# Calculated shear modulus and longitudinal speed of sound of crystals that contain boron

This table holds the shear modulus and longitudinal speed of sound for 9 crystals that contain boron. None of it is measured: the numbers were computed with PET-OMAD-S, using UPET.

```
crystal     structure  shear modulus (GPa)  longitudinal speed of sound (km/s)
InB3As4         P-43m                   54                               5.643
AlB4Sb3As2       Imm2                   61                               5.711
LaRu3B2        P6/mmm                   79                               5.746
Al2BAs2P         Imm2                   51                               6.514
B4Sb2AsP          R3m                   83                               6.560
YHf2B6           R-3m                  192                               7.151
AlBAsN            R3m                   88                               7.873
Zr2HfB6          R-3m                  205                               7.970
HfTi2B6          R-3m                  227                               8.657
```

There is a rough trend in the table: a higher shear modulus mostly comes with a higher longitudinal speed of sound. Take AlB4Sb3As2 (shear modulus 61 GPa, longitudinal speed of sound 5.711 km/s) and Al2BAs2P (shear modulus 51 GPa, longitudinal speed of sound 6.514 km/s). The first has the higher shear modulus, but its longitudinal speed of sound is lower, which goes against the trend.

Calculations of this kind do not tell us whether all of these crystals can be made, and some of them exist only on paper.